### Table: volume per atom and formation energy of crystals that contain gold

This table holds volume per atom and formation energy of 10 crystals that contain gold, each computed with PBEsol using GPAW.

```json
[
  {"crystal": "La2AgAuSb4", "structure": "P-4m2", "volume per atom (Å³)": 25.339, "formation energy (eV/atom)": -0.80},
  {"crystal": "In4AuPt", "structure": "R-3m", "volume per atom (Å³)": 22.195, "formation energy (eV/atom)": -0.38},
  {"crystal": "In2Au", "structure": "antifluorite", "volume per atom (Å³)": 23.199, "formation energy (eV/atom)": -0.27},
  {"crystal": "NiAu3Sn4", "structure": "P-3m1", "volume per atom (Å³)": 20.837, "formation energy (eV/atom)": -0.25},
  {"crystal": "CuAu2Sn3", "structure": "P-6m2", "volume per atom (Å³)": 21.106, "formation energy (eV/atom)": -0.18},
  {"crystal": "Cu5Au3Sb8", "structure": "P-3m1", "volume per atom (Å³)": 20.443, "formation energy (eV/atom)": -0.03},
  {"crystal": "GaCoAgAu", "structure": "P4mm", "volume per atom (Å³)": 14.529, "formation energy (eV/atom)": -0.02},
  {"crystal": "InCuAu2", "structure": "P3m1", "volume per atom (Å³)": 17.081, "formation energy (eV/atom)": 0.04},
  {"crystal": "CuAuAs", "structure": "P4/nmm", "volume per atom (Å³)": 16.711, "formation energy (eV/atom)": 0.16},
  {"crystal": "Au4Pt", "structure": "Im-3m", "volume per atom (Å³)": 21.389, "formation energy (eV/atom)": 0.48}
]
```

As a rule, though not without exceptions, a crystal with a larger volume per atom has a lower formation energy. The comparison between Au4Pt and Cu5Au3Sb8 breaks the pattern. The volume per atom is 21.389 Å³ for Au4Pt and 20.443 Å³ for Cu5Au3Sb8, but the formation energy of Au4Pt, 0.48 eV/atom, is higher than the -0.03 eV/atom found for Cu5Au3Sb8. CuAu2Sn3 (volume per atom 21.106 Å³, formation energy -0.18 eV/atom) and Au4Pt (volume per atom 21.389 Å³, formation energy 0.48 eV/atom) match in volume per atom but not in formation energy. The volume per atom spans 14.529 Å³ (GaCoAgAu) to 25.339 Å³ (La2AgAuSb4).